We consider 11 point defects in crystals that contain sulfur. Their maximum gap near the Fermi level, maximum atomic spin moment and outward shift of the neighbours, given in the table, are results of PBE calculations carried out in GPAW 26.7.0.

| crystal | crystal structure | defect | max. gap near the Fermi level (eV) | max. spin moment of an atom (μB) | mean outward shift of neighbours (Å) |
|---|---|---|---|---|---|
| Ga2SeS | – | Ga vacancy (next to 1 Ga and 3 Se), sheet, cell of 35 atoms | 1.36 | 0.137 | −0.3 |
| Ga2S3 | Cc | Ga vacancy (site 1 of 2), cell of 29 atoms | 1.32 | 0.183 | −0.2 |
| MnS | R-3m | S vacancy, cell of 27 atoms | 0.57 | 4.055 | −0.2 |
| Ga2CdS4 | I-4 | Cd vacancy, cell of 34 atoms | 1.91 | 0.199 | −0.2 |
| Li4SiGeS6 | Cm | Li vacancy (site 1 of 2), cell of 35 atoms | 2.15 | 0.208 | −0.1 |
| AlGaCu2S4 | I-4 | Cu vacancy (site 1 of 2), +2.25% biaxial strain in the (001) plane, cell of 31 atoms | 1.24 | 0.085 | 0.0 |
| MoS2 | – | Mo-on-S antisite, sheet, cell of 36 atoms | 0.66 | 1.680 | 0.0 |
| GeS2 | – | Ge vacancy, sheet, cell of 35 atoms | 0.63 | 0.330 | 0.1 |
| NbTl3Se2S2 | Fmm2 | S vacancy, cell of 31 atoms | 0.65 | 0.995 | 0.1 |
| GaS | – | S-on-Ga antisite, sheet, cell of 36 atoms | 1.37 | 0.274 | 0.2 |
| NaLiS2 | P3m1 | S-on-Li antisite (site 2 of 4), cell of 48 atoms | 0.69 | 0.293 | 0.2 |

The maximum atomic spin moment ranges from 0.085 μB for the Cu vacancy in AlGaCu2S4 to 4.055 μB for the S vacancy in MnS. In most cases, the crystals whose maximum atomic spin moment is larger are those whose maximum gap near the Fermi level is smaller.

The tendency does not hold in every case. Compare the Li vacancy in Li4SiGeS6 and the Cu vacancy in AlGaCu2S4: the former has the larger maximum atomic spin moment (0.208 μB against 0.085 μB), but its maximum gap near the Fermi level is larger (2.15 eV against 1.24 eV). The mean maximum atomic spin moment is 0.176 μB among the 5 crystals that contain gallium and 1.260 μB among the rest.